Below we give the band gaps for 8 crystals that contain strontium, as calculated with PW91 in GPAW 26.7.0. The crystal structures come from a prior relaxation with LDA. We derive the mean atomic mass from each formula, independently of the calculations.

```
crystal,band gap (eV),mean atomic mass (u)
Sr2CaF6 (P-3m1),7.3,36.59
Sr2CdWO6 (I4/m),3.1,56.75
Sr2HfTiO6 (P4mm),2.7,49.76
BaSrHfTiO6 (Pmm2),2.6,54.73
SrVSeO2 (P4/mmm),0.0,49.91
SrNbSeO2 (P4/mmm),0.0,58.30
SrTaSeO2 (P4/mmm),0.0,75.91
SrWSeO2 (P4/mmm),0.0,76.49
```

For the 4 entries that contain selenium, the average band gap comes to 0.0 eV, while the remaining entries average 3.9 eV. The band gap and the mean atomic mass run in opposite directions: where the band gap is larger, the mean atomic mass is usually lower. The trend does not hold for Sr2CdWO6 and SrVSeO2. Although the band gap of Sr2CdWO6 is larger (3.1 eV against 0.0 eV), its mean atomic mass is higher (56.75 u against 49.91 u).